Below are 8 films that contain zinc. Their band gap and surface energy come from LDA calculations run in Quantum ESPRESSO.

\begin{tabular}{lrrrr}
\hline
crystal & crystal structure & film & band gap (eV) & surface energy (J/m²) \\
\hline
MgZn2S3(010) & Cc & 11.5 Å & 2.6 & 0.684 \\
ZnAg3(010) & C2/m & 5.7 Å & 0.0 & 1.345 \\
ZnCdO2(11-20) & R3m & 10.0 Å & 0.7 & 0.881 \\
NaZn2Ga2(100) & I4/mmm & 5.9 Å & 0.0 & 0.772 \\
ZnS(10-10) & wurtzite & 6.5 Å & 2.3 & 0.579 \\
MgZnSe2(11-20) & R3m & 4.0 Å & 2.7 & 0.461 \\
MgZnO2(11-20) & R3m & 4.8 Å & 2.0 & 1.434 \\
ZnAl4Pt(100) & I422 & 9.2 Å & 0.0 & 1.281 \\
\hline
\end{tabular}

In most cases a crystal whose surface energy is higher than another's has a band gap that is smaller. This does not hold for MgZnO2(11-20) against NaZn2Ga2(100). With 1.434 J/m² its surface energy is higher than the 0.772 J/m² of NaZn2Ga2(100), but its band gap is larger: 2.0 eV compared with 0.0 eV.